Calculated ionisation energy and minimum direct gap for films that contain strontium

The table below lists ionisation energy and minimum direct gap for 9 films that contain strontium, all calculated with HISS in the unnamed plane-wave code. Before these calculations, all structures had been relaxed with HSE06.

| crystal | crystal structure | film | ionisation energy (eV) | minimum direct gap (eV) |
|---|---|---|---|---|
| Sr2MgSb2(100) | Cmc2_1 | 7.1 Å | 4.12 | 0.89 |
| Sr2ZnAsP(110) | Cmc2_1 | 12.2 Å | 3.08 | 1.43 |
| SrMg2As2(10-11) | P-3m1 | 16.9 Å | 4.33 | 2.51 |
| Sr2SnO4(110) | Cmce | 10.4 Å | 6.65 | 4.66 |
| SrS3(100) | Aea2 | 10.1 Å | 5.43 | 2.58 |
| SrAlGaSe4(100) | P4/nbm | 7.7 Å | 7.10 | 3.91 |
| SrGeF6(110) | Fm-3m | 11.9 Å | 10.69 | 8.19 |
| SrB2C2(101) | I4/mcm | 8.9 Å | 4.18 | 1.42 |
| Sr2TiO4(100) | I4/mmm | 3.9 Å | 5.57 | 4.77 |

The minimum direct gap runs from 0.89 eV for Sr2MgSb2(100) up to 8.19 eV for SrGeF6(110). Roughly speaking, ionisation energy follows minimum direct gap: a larger minimum direct gap mostly goes with a higher ionisation energy. Compare Sr2TiO4(100) with SrAlGaSe4(100): minimum direct gap is 4.77 eV and 3.91 eV, ionisation energy is 5.57 eV and 7.10 eV. So Sr2TiO4(100) has the larger minimum direct gap but the lower ionisation energy.